Computed values of minimum direct gap and mean nearest-neighbour distance for crystals of three elements

Calculations with r2SCAN+D3(BJ) in the unnamed plane-wave code gave the minimum direct gap and mean nearest-neighbour distance of 19 crystals of three elements, which are collected in this table.

```
crystal,minimum direct gap (eV),mean nearest-neighbour distance (Å)
BeIBr (Ima2),5.03,2.2663
ThGeO4 (I4_1/a),4.93,1.8697
ScAlO3 (R-3c),4.53,1.9049
LiTaO3 (R-3c),3.86,1.9545
Ba2GeO4 (I4/mmm),3.66,2.1489
H8C16S3 (P2_12_12_1),3.06,1.2446
Ti3SnO8 (Immm),2.22,1.9581
Mg2SnS3 (P-3m1),1.91,2.6578
AlGa7P8 (P-4m2),1.82,2.3515
Al3Ga5Se8 (P3m1),1.81,2.4482
Ga3AsP2 (P3m1),1.78,2.3627
CuBSe2 (I-42d),1.68,2.1517
BiTeBr (P6_3mc),1.47,3.0482
HfSeS (P2/m),1.10,2.5828
MoSeS (P3m1),1.04,2.4447
ZrSeS (C2/m),0.76,2.5962
Cd3Te2Se (P3m1),0.73,2.7302
Bi3SbTe6 (Cm),0.59,3.0588
NaCdSb (Pnma),0.39,2.9687
```

The largest minimum direct gap in the table, 5.03 eV, was found for BeIBr. The smallest, 0.39 eV, was found for NaCdSb. In most cases, a larger mean nearest-neighbour distance went with a smaller minimum direct gap. BeIBr and H8C16S3 went against this. With a mean nearest-neighbour distance of 2.2663 Å, BeIBr exceeded H8C16S3, at 1.2446 Å, yet the minimum direct gap of BeIBr was 5.03 eV and thus larger than the 3.06 eV of H8C16S3. Similar mean nearest-neighbour distances did not mean similar minimum direct gaps. Ba2GeO4 and CuBSe2 had mean nearest-neighbour distances of 2.1489 Å and 2.1517 Å but minimum direct gaps of 3.66 eV and 1.68 eV. Splitting the table into the 5 crystals that contain oxygen and the rest gave mean minimum direct gaps of 3.84 eV and 1.66 eV.